Calculated product of resistivity and mean free path and Poisson's ratio of elemental crystals

This table holds calculated product of resistivity and mean free path and Poisson's ratio for 15 elemental crystals. The method is PBEsol, and the program is GPAW 26.7.0.

```
crystal  structure  resistivity × mean free path (×10⁻¹⁶ Ω m²)  Poisson's ratio
Pd             fcc                                       4.080            0.382
Mo             bcc                                       5.859            0.304
Nb             bcc                                       3.835            0.421
Rb             bcc                                      24.862            0.357
Ca             fcc                                      11.907            0.301
Cr             bcc                                       5.740            0.295
Fe             bcc                                       5.216            0.299
Co             fcc                                       4.474            0.291
K              bcc                                      21.402            0.345
K              fcc                                      21.462            0.343
W              bcc                                       7.943            0.290
Tl             hcp                                      10.557            0.426
V              bcc                                       3.391            0.401
Os             hcp                                       5.484            0.233
Ba             bcc                                      22.867            0.219
```

Here product of resistivity and mean free path says little about Poisson's ratio. The Poisson's ratio is highest for Tl, at 0.426, and lowest for Ba, at 0.219.